## Table of density, lattice parameter b and lattice parameter a for crystals of space group P-1 that contain sulfur

The table listed the density, lattice parameter b and lattice parameter a of 10 crystals of space group P-1 that contain sulfur, calculated with rev-vdW-DF2 in VASP 6.6.1.

```
crystal         density (g/cm³)  b (Å)  a (Å)
Sb6Te3Se4S2               5.837   7.13   7.13
Hg4Se3S                   8.342   7.83   7.81
PbSnS2                    6.356   5.95   5.94
NbS3                      4.130   6.75   4.97
Hf4TiSnS12                5.368   6.85   6.84
PdPtSe2S2                 6.860   5.71   5.60
NbS2Br2                   4.340   6.57   6.56
Bi4Sb2Te3Se4S2            6.878   7.27   7.25
Bi6Te3Se4S2               7.376   7.33   7.33
Sn3Se2S4                  4.906   6.49   6.49
```

Hg4Se3S showed the highest density in the table (8.342 g/cm³), while the lowest density, 4.130 g/cm³, was found for NbS3. A larger lattice parameter a mostly went together with a higher density. An exception was Hf4TiSnS12: its lattice parameter a of 6.84 Å was larger than the 5.60 Å of PdPtSe2S2, yet its density, 5.368 g/cm³, was lower than that of PdPtSe2S2, 6.860 g/cm³. Averaged over the 6 crystals that contain selenium, the density was 6.700 g/cm³, and over the rest 5.048 g/cm³.